The defect formation energy and maximum gap near the Fermi level below were calculated for 18 sulfur vacancies with PBE, using GPAW.

```json
[
  {"crystal": "Mg2Zn3S5", "crystal structure": "R3m", "defect": "S vacancy (site 1 of 5), cell of 29 atoms", "defect formation energy (eV)": 3.806, "max. gap near the Fermi level (eV)": 1.9},
  {"crystal": "Mg2Zn3CdS6", "crystal structure": "P3m1", "defect": "S vacancy (site 2 of 6), cell of 35 atoms", "defect formation energy (eV)": 3.784, "max. gap near the Fermi level (eV)": 1.7},
  {"crystal": "MgZn3S4", "crystal structure": "P3m1", "defect": "S vacancy (site 1 of 4), cell of 31 atoms", "defect formation energy (eV)": 3.768, "max. gap near the Fermi level (eV)": 1.8},
  {"crystal": "NaCrSeS", "crystal structure": "R3m", "defect": "S vacancy, cell of 27 atoms", "defect formation energy (eV)": 3.147, "max. gap near the Fermi level (eV)": 0.5},
  {"crystal": "MoTeS", "crystal structure": "–", "defect": "S vacancy, sheet, cell of 35 atoms", "defect formation energy (eV)": 3.105, "max. gap near the Fermi level (eV)": 0.5},
  {"crystal": "Zn3Cd2SeS4", "crystal structure": "R3m", "defect": "S vacancy (next to 1 Cd and 3 Zn), cell of 29 atoms", "defect formation energy (eV)": 3.049, "max. gap near the Fermi level (eV)": 1.4},
  {"crystal": "MgZn2Cd3S6", "crystal structure": "P3m1", "defect": "S vacancy (site 1 of 6), cell of 35 atoms", "defect formation energy (eV)": 3.030, "max. gap near the Fermi level (eV)": 1.3},
  {"crystal": "Zn2Cd3SeS4", "crystal structure": "R3m", "defect": "S vacancy (site 2 of 4), cell of 29 atoms", "defect formation energy (eV)": 2.978, "max. gap near the Fermi level (eV)": 1.0},
  {"crystal": "GaInS2", "crystal structure": "–", "defect": "S vacancy (next to 3 Ga), sheet, cell of 35 atoms", "defect formation energy (eV)": 2.976, "max. gap near the Fermi level (eV)": 0.8},
  {"crystal": "Al2CS", "crystal structure": "R3m", "defect": "S vacancy, −2% biaxial strain in the (0001) plane, cell of 27 atoms", "defect formation energy (eV)": 2.805, "max. gap near the Fermi level (eV)": 0.9},
  {"crystal": "Cd3SeS2", "crystal structure": "P3m1", "defect": "S vacancy (site 2 of 2), cell of 23 atoms", "defect formation energy (eV)": 2.738, "max. gap near the Fermi level (eV)": 1.1},
  {"crystal": "Cd5Se2S3", "crystal structure": "R3m", "defect": "S vacancy (site 1 of 3), cell of 29 atoms", "defect formation energy (eV)": 2.731, "max. gap near the Fermi level (eV)": 0.8},
  {"crystal": "LiHS", "crystal structure": "Pcca", "defect": "S vacancy (site 2 of 2), cell of 47 atoms", "defect formation energy (eV)": 2.309, "max. gap near the Fermi level (eV)": 3.6},
  {"crystal": "SiGe3S8", "crystal structure": "C2", "defect": "S vacancy (site 2 of 4), cell of 23 atoms", "defect formation energy (eV)": 1.762, "max. gap near the Fermi level (eV)": 1.5},
  {"crystal": "Bi3SbTe3S3", "crystal structure": "–", "defect": "S vacancy (next to 4 Bi and 2 Sb), sheet, cell of 19 atoms", "defect formation energy (eV)": 1.573, "max. gap near the Fermi level (eV)": 0.6},
  {"crystal": "GeS", "crystal structure": "–", "defect": "S vacancy, sheet, cell of 31 atoms", "defect formation energy (eV)": 1.570, "max. gap near the Fermi level (eV)": 1.0},
  {"crystal": "MoS2", "crystal structure": "–", "defect": "S vacancy, sheet, cell of 35 atoms", "defect formation energy (eV)": 1.328, "max. gap near the Fermi level (eV)": 1.1},
  {"crystal": "CsSb2S4", "crystal structure": "P-1", "defect": "S vacancy (site 4 of 4), cell of 27 atoms", "defect formation energy (eV)": 1.246, "max. gap near the Fermi level (eV)": 1.3}
]
```

No clear link between defect formation energy and maximum gap near the Fermi level appears here.